The following table reports calculated band gaps for 13 crystals of space group C2/m that contain tin. The calculations were made with LDA, and GPAW was used throughout. The crystal structures had previously been relaxed with r2SCAN, and these calculations were made on the relaxed structures. Unlike the other columns, the mean atomic mass requires no calculation, being fixed by the formula.

\begin{tabular}{lrr}
\hline
crystal & mean atomic mass (u) & band gap (eV) \\
\hline
TiPt2SnS8 & 67.8 & 0.23 \\
Si3SnO8 & 27.6 & 3.47 \\
CaCu2Sn2 & 80.9 & 0.00 \\
Ni3Sn2Bi2 & 118.8 & 0.00 \\
SiGe2Sn3N6 & 51.1 & 0.00 \\
Al2Sn2O7 & 36.7 & 1.66 \\
Ge4Sn & 81.8 & 0.00 \\
CuAu2Sn3 & 135.6 & 0.00 \\
Ge3SnO8 & 38.7 & 1.23 \\
Ni3Sn2Sb2 & 93.9 & 0.00 \\
Zn2GeSn2O8 & 43.8 & 1.52 \\
Sn2SO5 & 43.7 & 2.33 \\
Si3Sn2 & 64.3 & 0.24 \\
\hline
\end{tabular}

Taken as a whole, the table shows a lower mean atomic mass for crystals whose band gap is larger. An exception is found in TiPt2SnS8 and SiGe2Sn3N6. The band gap of TiPt2SnS8 is larger (0.23 eV against 0.00 eV), but its mean atomic mass, at 67.8 u, is higher than that of SiGe2Sn3N6, at 51.1 u. The mean band gap is 2.04 eV for the 5 crystals that contain oxygen, as against 0.06 eV for the rest of the table.